**Crystals of space group R3m, calculated bulk modulus, shear modulus and formation energy**

For 12 crystals of space group R3m, the bulk modulus, shear modulus and formation energy were calculated with PET-MAD-S 1.6+D3(BJ) in UPET. The values are given below.

<table>
<tr><th>crystal</th><th>bulk modulus (GPa)</th><th>shear modulus (GPa)</th><th>formation energy (eV/atom)</th></tr>
<tr><td>AlIn4Sb2P3</td><td>57.9</td><td>25.88</td><td>-0.279</td></tr>
<tr><td>AlGa4N5</td><td>196.4</td><td>115.43</td><td>-0.913</td></tr>
<tr><td>Bi2Sb2Te5Se</td><td>30.7</td><td>16.63</td><td>-0.241</td></tr>
<tr><td>InSbSe3</td><td>39.5</td><td>14.14</td><td>-0.491</td></tr>
<tr><td>GaTlGe2Te2</td><td>30.7</td><td>17.66</td><td>-0.165</td></tr>
<tr><td>Zn2PBr</td><td>40.5</td><td>20.97</td><td>-0.551</td></tr>
<tr><td>GaInAs2</td><td>60.2</td><td>31.42</td><td>-0.375</td></tr>
<tr><td>MoS2</td><td>59.8</td><td>40.71</td><td>-1.075</td></tr>
<tr><td>AgBiPCl</td><td>51.0</td><td>7.83</td><td>-0.308</td></tr>
<tr><td>BiAsTe2Se</td><td>33.1</td><td>19.04</td><td>-0.187</td></tr>
<tr><td>Al4GaAsP4</td><td>79.4</td><td>46.76</td><td>-0.648</td></tr>
<tr><td>MgZn4SeS4</td><td>70.4</td><td>28.10</td><td>-1.114</td></tr>
</table>

Crystals with a higher bulk modulus mostly have a lower formation energy. An exception is AlIn4Sb2P3: its bulk modulus is higher than that of InSbSe3 (57.9 GPa against 39.5 GPa), yet its formation energy is higher (-0.279 eV/atom against -0.491 eV/atom). Split by whether they contain tellurium, the crystals give mean formation energies of -0.198 eV/atom (3 crystals) and -0.639 eV/atom (the rest).